### Densities of states near the Fermi level of crystals of space group C2/m: Calculated Values

The table lists the densities of states near the Fermi level of 10 crystals of space group C2/m, calculated with r2SCAN in VASP 6.6.1. Before these calculations, all structures had been relaxed with PBEsol. The mean atomic mass column is derived from each formula rather than computed.

```
crystal	DOS within 0.2 eV of the Fermi level (states/eV per atom)	mean atomic mass (u)
B2AsN	0.116	27.64
CrNiB8	0.277	19.72
ZrTiMo2C4	0.316	47.38
Zr2Ti2NbN5	0.372	44.11
GaIn4Te5	0.423	116.70
W4Mo3	0.479	146.17
BiSbTe4	0.523	140.19
Ta2W3	0.526	182.68
LuYNi4Si4	0.570	61.10
Fe6Ru	0.674	62.31
```

Of all entries, Fe6Ru reaches the highest density of states near the Fermi level (0.674 states/eV per atom) and B2AsN the lowest (0.116 states/eV per atom). Crystals with a higher mean atomic mass mostly have a higher density of states near the Fermi level as well. The tendency fails for W4Mo3 and LuYNi4Si4. Although W4Mo3 has the higher mean atomic mass, 146.17 u against 61.10 u, its density of states near the Fermi level of 0.479 states/eV per atom is lower than the 0.570 states/eV per atom of LuYNi4Si4. Whether every one of these crystals can be made is not settled by such calculations. Some are known only on paper.